The table below lists the work function and density of states near the Fermi level of 9 films with (001) faces, all calculated with LDA in GPAW 26.7.0. Keep in mind that the geometries come from a PBE relaxation carried out beforehand.

| crystal | crystal structure | film | work function (eV) | DOS within 0.2 eV of the Fermi level (states/eV per atom) |
|---|---|---|---|---|
| Mn3CoB4(001) | – | 8 Å, Co at the surface | 5.33 | 0.803 |
| InP(001) | rock salt | 11.1 Å | 4.86 | 0.523 |
| NiSi(001) | – | 8 Å, Si at the surface | 4.75 | 0.528 |
| WSi2(001) | I4/mmm | 15.7 Å | 4.68 | 0.394 |
| Ti3Al2Ga(001) | P2/m | 6.9 Å | 4.55 | 1.311 |
| Hf2Cd(001) | I4/mmm | 13.7 Å | 4.42 | 1.173 |
| TiB(001) | Pnma | 9.1 Å | 3.90 | 0.760 |
| Ti2Ru2SiC(001) | – | 7 Å, C at the surface | 3.48 | 0.711 |
| NaIn(001) | Fd-3m | 3.7 Å | 3.04 | 0.484 |

Of the crystals in the table, Mn3CoB4(001) has the largest work function, 5.33 eV, and NaIn(001) has the smallest, 3.04 eV. In this table the work function and the density of states near the Fermi level show no clear relation to each other.